Calculations with PBEsol in VASP were carried out for 12 crystals of four elements, and the resulting band gap and effective electron mass are tabulated below.

| crystal | structure | band gap (eV) | electron mass (mₑ) |
|---|---|---|---|
| Li6Si2SnF18 | P3 | 5.96 | 1.545 |
| Ba3Zr2HfO9 | P4/mmm | 3.23 | 0.488 |
| Ba3Hf2SnO9 | P4/mmm | 2.74 | 0.436 |
| Na2CdSiO4 | C222_1 | 2.45 | 0.427 |
| YScV2O8 | I-4 | 2.43 | 2.084 |
| KCaLuH6 | P-6m2 | 1.83 | 0.675 |
| La2CdSnO6 | P2_1/c | 1.31 | 0.608 |
| K3Li3AsP | R3m | 1.06 | 0.197 |
| LiInSn2O6 | Pmm2 | 0.88 | 0.212 |
| CuAgBi2O4 | P-6m2 | 0.39 | 0.404 |
| Al2GaSb2As | I-4m2 | 0.36 | 0.053 |
| Mg2Cd4HgSe7 | R3m | 0.31 | 0.052 |

Of the crystals listed, YScV2O8 has the largest effective electron mass (2.084 mₑ), while Mg2Cd4HgSe7 has the smallest effective electron mass (0.052 mₑ). As a rule, though not without exceptions, the band gap is larger for those crystals whose effective electron mass is larger. If YScV2O8 is compared with Ba3Zr2HfO9, the tendency is seen to be reversed. The effective electron mass of YScV2O8 (2.084 mₑ) is larger than that of Ba3Zr2HfO9 (0.488 mₑ), whereas its band gap (2.43 eV) is smaller than that of Ba3Zr2HfO9 (3.23 eV). Likewise, the tendency is not followed by KCaLuH6 and Ba3Hf2SnO9. For KCaLuH6, an effective electron mass of 0.675 mₑ is found, against 0.436 mₑ for Ba3Hf2SnO9, while the band gap of KCaLuH6 (1.83 eV) is smaller than that of Ba3Hf2SnO9 (2.74 eV).